For 9 crystals of space group I4/m, the minimum optical phonon frequency and lattice parameter a were calculated with PBE using Quantum ESPRESSO, and the results are given in the following table.

| crystal | min. optical phonon at Γ (cm⁻¹) | a (Å) |
|---|---|---|
| Ca2ZrTiO6 | −141.18 | 5.5539 |
| MgCd2MoO6 | −154.71 | 5.5673 |
| Sr2TaGaO6 | −26.52 | 5.6107 |
| MgMoPb2O6 | −64.61 | 5.6442 |
| Sr2HfTiO6 | −39.84 | 5.6713 |
| Sr2SnPbO6 | −117.35 | 5.8313 |
| Ba2CaWO6 | 21.58 | 5.9676 |
| Sc4InN5 | 160.13 | 7.2073 |
| YSc4N5 | 174.76 | 7.2627 |

No crystal in the table exceeded YSc4N5 in minimum optical phonon frequency (174.76 cm⁻¹), and none fell below MgCd2MoO6 (−154.71 cm⁻¹). The minimum optical phonon frequency and the lattice parameter a generally rose together: a higher minimum optical phonon frequency mostly went with a larger lattice parameter a. Compared with Sr2SnPbO6, Sr2TaGaO6 had a higher minimum optical phonon frequency, −26.52 cm⁻¹ against −117.35 cm⁻¹, and yet a smaller lattice parameter a, 5.6107 Å against 5.8313 Å, contrary to the tendency.

A negative number in this table denoted an imaginary phonon frequency. Its presence indicated that the crystal was not stable in the structure considered.